## Lattice parameter c and lattice parameter b of crystals of space group Cmmm that contain selenium

This table covers 15 crystals of space group Cmmm that contain selenium. Its columns give the lattice parameter c and lattice parameter b, computed with PBE using GPAW. One column is different. The mean atomic mass comes from the formula, not from the calculations.

| crystal | c (Å) | mean atomic mass (u) | b (Å) |
|---|---|---|---|
| Sr3CaSe4 | 4.40 | 77.4 | 12.44 |
| SnPb3Se4 | 4.36 | 132.0 | 12.33 |
| Ge3SnSe4 | 4.06 | 81.6 | 11.51 |
| Mg3ZnSe4 | 3.86 | 56.8 | 11.00 |
| MgZnSe2 | 4.17 | 61.9 | 10.21 |
| Zn2SeO | 3.65 | 56.4 | 9.61 |
| TaGaSe4 | 3.68 | 94.4 | 9.35 |
| HfSnSe4 | 3.98 | 102.2 | 9.21 |
| NbSeO | 3.24 | 62.6 | 9.18 |
| GePbSe4 | 4.12 | 99.3 | 9.18 |
| GeSnSe4 | 3.93 | 84.5 | 9.05 |
| SiSnSe4 | 3.83 | 77.1 | 8.97 |
| TaVSe4 | 3.57 | 91.3 | 8.86 |
| TaCrSe4 | 3.62 | 91.5 | 8.77 |
| TaFeSe4 | 3.57 | 92.1 | 8.65 |

Sr3CaSe4 has the largest lattice parameter b here, 12.44 Å. TaFeSe4 has the smallest, 8.65 Å. Now compare the lattice parameter b with the lattice parameter c. Crystals whose lattice parameter b is larger mostly have a larger lattice parameter c too. This is a tendency, not a strict rule. Compare Mg3ZnSe4 with GePbSe4. The lattice parameter b is 11.00 Å for Mg3ZnSe4 and 9.18 Å for GePbSe4. The lattice parameter c is 3.86 Å for Mg3ZnSe4 and 4.12 Å for GePbSe4. So here the trend breaks, since the lattice parameter c of Mg3ZnSe4 is smaller. Compare NbSeO and GeSnSe4. Their lattice parameter b is nearly the same, 9.18 Å and 9.05 Å. Their lattice parameter c is clearly different, 3.24 Å and 3.93 Å.